**Table of mean nearest-neighbour distance and formation energy: crystals of space group Cm**

This table holds calculated mean nearest-neighbour distance and formation energy for 16 crystals of space group Cm. The method was PET-OMat-S, and the program was UPET. The mean atomic mass is not a calculated result but follows from the formula.

```
crystal       mean atomic mass (u)  mean nearest-neighbour distance (Å)  formation energy (eV/atom)
Ge5C3                         49.9                               1.9231                        0.60
Si7C5                         21.4                               1.7804                        0.46
Si8Ge3C5                      31.4                               1.9966                        0.21
Si3GeSn4                      79.0                               2.5264                        0.12
BiPSe4                        92.6                               2.4600                        0.00
Si3Ge2C5                      29.0                               1.9105                       -0.01
CrAlB3                        22.3                               1.9452                       -0.10
W2P3N                         79.1                               2.0459                       -0.17
TaW4Si7Ge3                    88.7                               2.6358                       -0.21
AlGaIn4As3P3                  72.8                               2.5064                       -0.28
Al3Ga3Sb2As4                  69.4                               2.5162                       -0.30
Be6Te5Se                      64.3                               2.3659                       -0.44
TaWN2                         98.2                               1.9896                       -0.45
Mg6Te4SeS                     63.9                               2.8219                       -0.94
Ca4I5Br3                      86.2                               3.0152                       -1.89
Ca4IBr7                       70.5                               2.9312                       -2.12
```

- The mean nearest-neighbour distance is largest for Ca4I5Br3 and smallest for Si7C5.
- As a rule, though not in every case, the crystals with a higher formation energy have a smaller mean nearest-neighbour distance.
- Si3GeSn4 and TaWN2 go against this tendency. The formation energy of Si3GeSn4 is 0.12 eV/atom and that of TaWN2 is -0.45 eV/atom, but the mean nearest-neighbour distance of Si3GeSn4, 2.5264 Å, is larger than that of TaWN2, 1.9896 Å.